**Summary of band gap and ionisation energy in films that contain phosphorus**

For 13 films that contain phosphorus, band gap and ionisation energy were calculated with HSE06@PBE in GPAW 26.7.0 and are tabulated below. Relaxation of the structures was done earlier with r2SCAN.

```
crystal,crystal structure,film,band gap (eV),ionisation energy (eV)
BiPO4(001),Cmcm,14.4 Å,5.3,8.246
Al2AsP(110),Pmn2_1,6.8 Å,2.5,6.017
AlGaInP3(010),Cm,7.9 Å,2.1,5.916
AlGa2P3(100),C2,11.6 Å,1.9,5.886
AlIn2P3(010),Cc,7.0 Å,2.2,5.791
Ga3InAs2P2(010),Cm,4.0 Å,2.4,5.776
Al6SbAs3P2(010),Cm,6.1 Å,1.6,5.706
Ga2AsP(11-20),R3m,7.8 Å,1.8,5.520
AlInSbP(11-20),R3m,6.5 Å,1.0,5.436
HgP4(010),P2_1/c,10.4 Å,1.1,5.231
Ga6Sb2AsP3(100),C2,12.3 Å,1.4,5.227
BeCdSn2P4(100),I-4,8.5 Å,1.4,5.139
Ba3P4(010),Fdd2,18.3 Å,1.0,3.157
```

A higher ionisation energy mostly goes with a larger band gap. This does not hold for AlInSbP(11-20) and BeCdSn2P4(100). Although AlInSbP(11-20) has the higher ionisation energy (5.436 eV against 5.139 eV), its band gap of 1.0 eV is smaller than the 1.4 eV of BeCdSn2P4(100). Compared with Ga3InAs2P2(010), AlGaInP3(010) too has a higher ionisation energy (5.916 eV to 5.776 eV) and yet a smaller band gap (2.1 eV to 2.4 eV).